**Crystals of space group Pm: band gaps**

Calculations with SCAN in VASP gave the band gaps listed here for 6 crystals of space group Pm. Geometries were taken from a prior relaxation with rev-vdW-DF2. No calculation is needed for the mean atomic mass, which follows from the formula.

| crystal | mean atomic mass (u) | band gap (eV) |
|---|---|---|
| Ge3SnTeSe3 | 88 | 0.37 |
| Ge4Se3S | 70 | 0.95 |
| WMo3Se4S4 | 76 | 0.86 |
| WMoO6 | 47 | 1.65 |
| Sn4Se3S | 93 | 0.78 |
| Mo4Te7Se | 113 | 0.81 |

A higher mean atomic mass is, as a rule, accompanied by a smaller band gap. Mo4Te7Se and Ge3SnTeSe3 go against this tendency. The mean atomic mass of Mo4Te7Se is higher (113 u against 88 u), yet its band gap is larger: 0.81 eV against 0.37 eV. The band gap is largest for WMoO6 (1.65 eV) and smallest for Ge3SnTeSe3 (0.37 eV). Of the crystals, 3 contain molybdenum. Their mean band gap is 1.11 eV, compared with 0.70 eV for the remainder.